**Calculated band gaps of crystals that contain lead**

We ran PBEsol calculations in FLEUR on 12 crystals that contain lead and collected their band gaps in the table below. Before these calculations, all structures had been relaxed with PBE. The mean atomic mass is not a calculated result. It follows directly from the formula.

| crystal | structure | band gap (eV) | mean atomic mass (u) |
|---|---|---|---|
| InPb | R-3m | 0.00 | 161.0 |
| GdCuPb | P6_3/mmc | 0.00 | 142.7 |
| La2FeMoPb2 | P-4m2 | 0.00 | 140.7 |
| CdPbTeSe | P3m1 | 0.50 | 131.5 |
| MgPb2Se3 | P-3m1 | 0.40 | 112.6 |
| Li2SnPb | P4/mmm | 0.00 | 84.9 |
| TiPbTeO2 | P4/mmm | 0.00 | 82.9 |
| SnPbO3 | Amm2 | 0.78 | 74.8 |
| SiPbC2 | P6_3mc | 0.72 | 64.8 |
| PbSb2O6 | P-31m | 1.92 | 60.7 |
| TiAl2PbO6 | I-42m | 0.98 | 40.5 |
| SnPbB12 | P4/mmm | 0.76 | 32.5 |

Split the table in two: the 4 crystals that contain oxygen average 0.92 eV in band gap, and the rest average 0.30 eV. If you sort by mean atomic mass, you will see the band gap fall as the mean atomic mass rises for most of the crystals, though not for every one.

Take CdPbTeSe (mean atomic mass 131.5 u, band gap 0.50 eV) and TiPbTeO2 (mean atomic mass 82.9 u, band gap 0.00 eV). The first has the higher mean atomic mass, but its band gap is larger, which goes against the trend. PbSb2O6 and SnPbB12 are another exception: PbSb2O6 has the higher mean atomic mass (60.7 u against 32.5 u), yet its band gap is larger (1.92 eV against 0.76 eV).